Calculated energy above the bulk, layer spacing and mean nearest-neighbour distance for sheets that contain chlorine

This table reports calculated energy above the bulk, layer spacing and mean nearest-neighbour distance for 12 sheets that contain chlorine. The calculations used PET-OMat-S+D3(BJ) in UPET.

```
crystal	form	energy above the bulk (J/m²)	layer spacing (Å)	mean nearest-neighbour distance (Å)
CuCl	2 layers	0.35	5.621	2.1504
AlAgCl4	3 layers	0.23	5.668	2.3859
BeCl2	2 layers	0.23	5.755	2.2495
ZnCl2	4 layers	0.22	5.832	2.4708
NiBrCl	2 layers	0.29	5.833	2.4408
MgZnCl4	2 layers	0.21	5.841	2.4808
AlCl3	3 layers	0.20	5.869	2.3294
CdHgCl4	2 layers	0.20	5.877	2.6680
Cd2HgCl6	2 layers	0.20	5.883	2.6621
ScCl3	2 layers	0.19	5.918	2.4934
ZrNCl	2 layers	0.29	9.186	2.3354
Hf2BrN2Cl	3 layers	0.31	9.461	2.3438
```

The lowest energy above the bulk in the table is that of ScCl3 (0.19 J/m²), and the highest energy above the bulk is that of CuCl (0.35 J/m²). For the majority of entries, a higher energy above the bulk is accompanied by a smaller mean nearest-neighbour distance. Comparing NiBrCl with AlCl3 gives a counterexample. The energy above the bulk of NiBrCl (0.29 J/m²) exceeds that of AlCl3 (0.20 J/m²), while the mean nearest-neighbour distance of NiBrCl (2.4408 Å) is larger than that of AlCl3 (2.3294 Å).